**Results for aluminium vacancies: density of states near the Fermi level and outward shift of the neighbours**

Scope: 13 aluminium vacancies. Quantities: density of states near the Fermi level and outward shift of the neighbours. All were calculated with r2SCAN in the unnamed plane-wave code.

| crystal | crystal structure | defect | DOS within 0.4 eV of the Fermi level (states/eV per atom) | mean outward shift of neighbours (Å) |
|---|---|---|---|---|
| La3AlO | Pm-3m | Al vacancy, cell of 39 atoms | 0.71 | 0.056 |
| Hf6Al2CN | C2/m | Al vacancy, cell of 29 atoms | 0.55 | −0.022 |
| AlNi | CsCl type | Al vacancy, cell of 31 atoms | 0.46 | −0.012 |
| TiNbAl6 | C2/m | Al vacancy (next to 8 Al, 1 Nb and 3 Ti), cell of 23 atoms | 0.45 | −0.032 |
| Al7Si | P4/mmm | Al vacancy (site 1 of 3), cell of 31 atoms | 0.39 | −0.046 |
| Ti6AlSiC4 | P-6m2 | Al vacancy, cell of 47 atoms | 0.38 | 0.005 |
| Al4CuPt | R-3m | Al vacancy (10-fold site), cell of 23 atoms | 0.34 | 0.013 |
| ZrAl3 | I4/mmm | Al vacancy (site 1 of 3), cell of 39 atoms | 0.30 | −0.021 |
| Al2CuAg | Pmmm | Al vacancy, cell of 31 atoms | 0.27 | −0.063 |
| TiNbAl12W2 | I4/mmm | Al vacancy (next to 8 Al, 1 Nb, 1 Ti and 2 W), cell of 31 atoms | 0.25 | −0.052 |
| Al3NiCu2 | P2/m | Al vacancy (next to 6 Cu and 2 Ni), cell of 23 atoms | 0.24 | −0.153 |
| Ti2AlN3 | C2/m | Al vacancy, cell of 35 atoms | 0.23 | 0.149 |
| Al2Ga4PN5 | P3m1 | Al vacancy (next to 1 N), cell of 35 atoms | 0.05 | 0.111 |

The outward shift of the neighbours ranges from −0.153 Å for the Al vacancy in Al3NiCu2 to 0.149 Å for the Al vacancy in Ti2AlN3. Knowing the density of states near the Fermi level of a crystal in this table does not help predict its outward shift of the neighbours. Grouped by whether they contain nitrogen: mean outward shift of the neighbours is 0.079 Å for the 3 that do and −0.030 Å for those that do not.